### Crystals that contain mercury compared by mean nearest-neighbour distance and density

Here are 11 crystals that contain mercury, each with its mean nearest-neighbour distance and density as calculated by HSE06. The calculations were run in VASP 6.6.1.

| crystal | mean nearest-neighbour distance (Å) | density (g/cm³) |
|---|---|---|
| HgSe (zinc blende) | 2.6786 | 7.84 |
| CdHg2C3N6 (C2/m) | 1.5248 | 6.29 |
| Cu2HgSiTe3S (Cm) | 2.4128 | 6.18 |
| Mg4ZnHgO6 (P-3m1) | 2.1357 | 6.25 |
| HgTe (wurtzite) | 2.8428 | 7.69 |
| Ag3Hg (Cu3Au type) | 2.9761 | 11.68 |
| CdHgS2 (P4/mmm) | 2.7395 | 7.57 |
| Cu2HgSnTe4 (Fmm2) | 2.6542 | 6.54 |
| ZnHgS2 (R3m) | 2.4022 | 6.00 |
| BeHg2PbTe4 (R3m) | 2.7316 | 6.80 |
| ZnHgPbSe3 (P3m1) | 2.6404 | 6.49 |

No crystal here exceeds Ag3Hg in density, which reaches 11.68 g/cm³, and none falls below ZnHgS2, at 6.00 g/cm³. Crystals with a larger mean nearest-neighbour distance tend to have a higher density as well. The tendency does not hold everywhere. Compared with CdHg2C3N6, Cu2HgSiTe3S has a larger mean nearest-neighbour distance (2.4128 Å against 1.5248 Å) but a lower density (6.18 g/cm³ against 6.29 g/cm³).

Calculations of this kind do not show whether all of these crystals can actually be made, and some of them exist only on paper.